Below are the c/a ratio and shortest interatomic distance of 13 crystals that contain manganese. The calculations used PBEsol as implemented in the unnamed plane-wave code. The mean atomic mass was obtained from the formula and is not an output of the runs.

| crystal | structure | c/a | shortest distance (Å) | mean atomic mass (u) |
|---|---|---|---|---|
| Mn3N2 | I4/mmm | 4.241 | 1.857 | 38.57 |
| CaMnF6 | R-3 | 2.628 | 1.815 | 26.13 |
| LaMnO3 | R-3c | 2.398 | 1.959 | 48.37 |
| Mn3N2 | P-3m1 | 2.233 | 1.874 | 38.57 |
| CaMn2P2 | P-3m1 | 1.794 | 2.227 | 42.38 |
| MnAlGe | P4/nmm | 1.512 | 2.498 | 51.52 |
| MnGaGe | P4/nmm | 1.481 | 2.479 | 65.76 |
| MnIr | P4/mmm | 1.378 | 2.589 | 123.58 |
| MnNiGe | P6_3/mmc | 1.288 | 2.315 | 62.09 |
| MnCoGe | P6_3/mmc | 1.248 | 2.321 | 62.17 |
| Mn2Ge | P6_3/mmc | 1.211 | 2.373 | 60.84 |
| Mn3Sn | P6_3/mmc | 0.791 | 2.428 | 70.88 |
| Mn5Ge3 | P6_3/mcm | 0.695 | 2.415 | 61.57 |

Mn3N2 (I4/mmm) has the largest c/a ratio in the table, 4.241, and Mn5Ge3 has the smallest c/a ratio, 0.695. Compared pair by pair, the crystal whose c/a ratio is larger usually has the lower mean atomic mass. The tendency does not hold for MnIr and Mn5Ge3. Although MnIr has a larger c/a ratio (1.378 against 0.695), its mean atomic mass of 123.58 u is higher than the 61.57 u of Mn5Ge3. The mean c/a ratio is 1.239 among the 6 crystals that contain germanium and 2.209 among the rest.